### Computed surface energy and mean nearest-neighbour distance of films with (010) faces

Calculated surface energy and mean nearest-neighbour distance for 13 films with (010) faces are given in the table. The calculations used PBE as implemented in VASP.

```
crystal          crystal structure    film  surface energy (J/m²)  mean nearest-neighbour distance (Å)
BiSb3Te5Se(010)                 Cm   4.3 Å                    0.1                               2.7584
PdSe2(010)                    Pa-3   9.4 Å                    0.2                               2.4750
Zn2CrTe3(010)                 Imm2  19.8 Å                    0.2                               2.6559
AlIn4SbP4(010)                  Cm   8.4 Å                    0.5                               2.5133
Al2GaP3(010)                    Cc  17.5 Å                    0.8                               2.3665
PtRhO4(010)                   Cmmm   9.7 Å                    0.9                               1.9793
TaNbN2(010)                 Pmc2_1  17.2 Å                    0.9                               2.0291
HfVO4(010)                      Pc   9.9 Å                    1.2                               1.8700
ZrSi(010)                     Pnma   3.8 Å                    1.9                               2.5679
SiO2(010)                   Pna2_1  14.3 Å                    1.9                               1.6072
TiTa3(010)                    Cmmm   9.3 Å                    2.2                               2.7625
NbW(010)                      Cmmm  20.5 Å                    2.7                               2.7691
VNiPt(010)                    Imm2   5.5 Å                    2.7                               2.5170
```

The surface energy and the mean nearest-neighbour distance vary largely independently of each other in these data.